Crystals that contain scandium: mean nearest-neighbour distance, shear modulus and transverse speed of sound

This memo covers 8 crystals that contain scandium. Their mean nearest-neighbour distance, shear modulus and transverse speed of sound were calculated with SevenNet using SevenNet-l3i5, and the results are tabulated below.

| crystal | structure | mean nearest-neighbour distance (Å) | shear modulus (GPa) | transverse speed of sound (km/s) |
|---|---|---|---|---|
| Sc2AlGaAs4 | Amm2 | 2.55 | 6.61 | 1.3 |
| YSc2In2N5 | Imm2 | 2.31 | 89.88 | 3.8 |
| Y6ScAlN8 | C2/m | 2.36 | 93.91 | 4.2 |
| MgScZnAl3O8 | R3m | 1.96 | 85.53 | 4.7 |
| ScN | NiAs type | 2.28 | 112.38 | 5.2 |
| ScAlSi2O7 | C2 | 1.70 | 72.66 | 4.6 |
| ScFeBi2O6 | R3 | 2.10 | 45.70 | 2.5 |
| Sc2Ge3Te3Se3 | C2/m | 2.78 | 25.21 | 2.1 |

- The mean nearest-neighbour distance ranges from 1.70 Å for ScAlSi2O7 to 2.78 Å for Sc2Ge3Te3Se3.
- Broadly, transverse speed of sound and mean nearest-neighbour distance move in opposite directions: where the transverse speed of sound is higher, the mean nearest-neighbour distance is usually smaller.
- Compare Y6ScAlN8 with ScFeBi2O6: transverse speed of sound 4.2 km/s against 2.5 km/s, mean nearest-neighbour distance 2.36 Å against 2.10 Å. Here the higher transverse speed of sound comes with a larger mean nearest-neighbour distance, contrary to the tendency.

Whether each of these crystals can actually be prepared is not shown by such calculations, and some of them are purely hypothetical.